Here are 15 crystals that contain platinum with their maximum zone-centre phonon frequency without LO shift, density and formation energy, calculated with PET-OMat-S using UPET. Calculations of this kind don't show whether all of these crystals can actually be made, and some of them exist only on paper.

| crystal | structure | max. phonon at Γ, no LO shift (cm⁻¹) | density (g/cm³) | formation energy (eV/atom) |
|---|---|---|---|---|
| TaMn6PtN2 | P4/mmm | 602 | 10.681 | −0.3114 |
| Fe3CoNi5Pt3 | Pmmm | 272 | 12.670 | −0.1355 |
| TiAl2CoPt2 | Amm2 | 352 | 10.707 | −0.7605 |
| Al4AuPt | Cccm | 342 | 8.092 | −0.4667 |
| PtIrMo6 | Pm-3 | 253 | 12.854 | −0.1174 |
| NiPtGe | P6_3/mmc | 240 | 12.791 | −0.2505 |
| NiPdPtRu3 | Pmm2 | 211 | 13.240 | 0.1716 |
| GaPt2Bi | Pmmn | 194 | 13.636 | −0.4345 |
| MnAl5Co2AuPt | Pm | 359 | 8.642 | −0.5294 |
| Ni3Pt3Si2Ge | I-4m2 | 404 | 11.196 | −0.4735 |
| TiCuPtW | P4mm | 253 | 13.635 | −0.1844 |
| PtRh7 | Fmm2 | 235 | 13.276 | 0.0382 |
| Zn3Ga2Pt3 | Pm | 211 | 12.541 | −0.4526 |
| Y3Pt4 | R-3 | 180 | 11.959 | −1.2121 |
| Al3CoPtRh | P4mm | 384 | 9.082 | −0.8617 |

The highest density belongs to GaPt2Bi (13.636 g/cm³), while Al4AuPt has the lowest (8.092 g/cm³). Crystals with a higher formation energy mostly have a higher density as well, though not in every case. Al4AuPt doesn't follow this. Its formation energy is higher than that of Y3Pt4 (−0.4667 eV/atom against −1.2121 eV/atom), yet its density, 8.092 g/cm³, is lower than the 11.959 g/cm³ of Y3Pt4.